The table lists the substitution energy and distance to the site's neighbours of 9 point defects in crystals that contain arsenic, all calculated with r2SCAN+D3(BJ) in the unnamed code.

```
crystal    crystal structure                      defect  substitution energy (eV)  mean distance to neighbours (Å)
Sb2AsS2                 C2/m   C-doped, cell of 30 atoms                      3.21                            2.072
InAs             zinc blende  Pt-doped, cell of 32 atoms                      1.93                            2.432
GaB5As6                   Cm  Se-doped, cell of 36 atoms                      1.68                            2.136
GaInAs2                  R3m  Si-doped, cell of 28 atoms                      1.63                            2.428
Al3B2AsP4                R3m  Si-doped, cell of 40 atoms                      0.97                            2.231
As2Te3                  R-3m   S-doped, cell of 35 atoms                      0.69                            3.156
SbAs3Te6              P2_1/m   P-doped, cell of 40 atoms                      0.42                            2.788
CdSiAs2                I-42d   S-doped, cell of 32 atoms                      0.36                            2.509
KHgAs               P6_3/mmc  In-doped, cell of 24 atoms                      0.26                            2.626
```

The distance to the site's neighbours is largest for S-doped As2Te3 at 3.156 Å and smallest for C-doped Sb2AsS2 at 2.072 Å. Crystals with a higher substitution energy mostly have a smaller distance to the site's neighbours. Compare Pt-doped InAs and Si-doped Al3B2AsP4: the substitution energy is 1.93 eV for Pt-doped InAs and 0.97 eV for Si-doped Al3B2AsP4, while the distance to the site's neighbours is 2.432 Å and 2.231 Å. Against the tendency, the distance to the site's neighbours of Pt-doped InAs is larger.